## A survey of degree of spin polarisation near the Fermi level, formation energy and net spin moment per atom in crystals of four elements

Listed below are 8 crystals of four elements together with their degree of spin polarisation near the Fermi level, formation energy and net spin moment per atom, as calculated with PBEsol in Quantum ESPRESSO 7.5.

```
crystal      structure  degree of spin polarisation (%)  formation energy (eV/atom)  net moment per atom (μB)
La2ScRuO6        Fm-3m                               67                       −2.80                     0.097
VPb2SbO6          Amm2                               84                       −1.53                     0.146
LiLaRu2O6         Imm2                                4                       −1.79                     0.150
Sr2RhS2O2       I4/mmm                               47                       −1.64                     0.151
CoCu2PbSe4       I-42m                               14                       −0.15                     0.257
Fe2Ni3PdPt2       Pmm2                               54                       −0.13                     1.188
MnFe2Ni2Pt3       Cmmm                               36                       −0.15                     1.450
Mn2NiAuSb2         R3m                               30                       −0.02                     1.485
```

Of the crystals in the table, Mn2NiAuSb2 has the highest formation energy, at −0.02 eV/atom, and La2ScRuO6 the lowest, at −2.80 eV/atom. The net spin moment per atom and the formation energy broadly go together: where the net spin moment per atom is larger, the formation energy is usually higher as well. The tendency breaks down for LiLaRu2O6 and VPb2SbO6: LiLaRu2O6 has the larger net spin moment per atom of the two (0.150 μB against 0.146 μB), yet its formation energy (−1.79 eV/atom) is lower than that of VPb2SbO6 (−1.53 eV/atom). If we separate out the 4 crystals that contain oxygen, their mean formation energy comes to −1.94 eV/atom, while the rest average −0.11 eV/atom.